The table below gives the transverse speed of sound, elastic constant C11 and longitudinal speed of sound of 12 crystals that contain molybdenum, all calculated with PBEsol in the unnamed code.

| crystal | structure | transverse speed of sound (km/s) | C11 (GPa) | longitudinal speed of sound (km/s) |
|---|---|---|---|---|
| MoSn2 | I4/mmm | 3.168 | 233.6 | 5.259 |
| Al5AgWMo | P4/mmm | 3.640 | 247.7 | 6.272 |
| TiMo2SiC4 | P3m1 | 3.167 | 298.7 | 7.213 |
| GaMo2C | R3m | 3.706 | 351.3 | 6.529 |
| NbCo6Mo | P4/mmm | 3.515 | 354.8 | 6.509 |
| Ta5CoMo4 | P4/mmm | 2.420 | 405.1 | 5.012 |
| NbRuMo2 | F-43m | 3.120 | 412.7 | 6.207 |
| TaW2Mo | Heusler | 2.692 | 470.1 | 5.160 |
| Ta2VMoC2 | P3m1 | 3.371 | 484.1 | 6.122 |
| V3MoC2 | P-3m1 | 4.526 | 491.3 | 7.962 |
| NbMo2CN2 | P3m1 | 4.963 | 629.9 | 8.586 |
| WMoC | I-4m2 | 3.797 | 715.0 | 6.566 |

Of all the crystals here, NbMo2CN2 has the highest transverse speed of sound (4.963 km/s) and Ta5CoMo4 the lowest (2.420 km/s). The table suggests that the longitudinal speed of sound tends to be higher in crystals whose transverse speed of sound is higher, at least as a rule.

The trend breaks down for Al5AgWMo and TiMo2SiC4. Although Al5AgWMo has the higher transverse speed of sound of the two (3.640 km/s and 3.167 km/s), its longitudinal speed of sound is lower than that of TiMo2SiC4 (6.272 km/s and 7.213 km/s). MoSn2 is another exception: its transverse speed of sound is higher than that of NbRuMo2 (3.168 km/s against 3.120 km/s), yet its longitudinal speed of sound is lower (5.259 km/s against 6.207 km/s).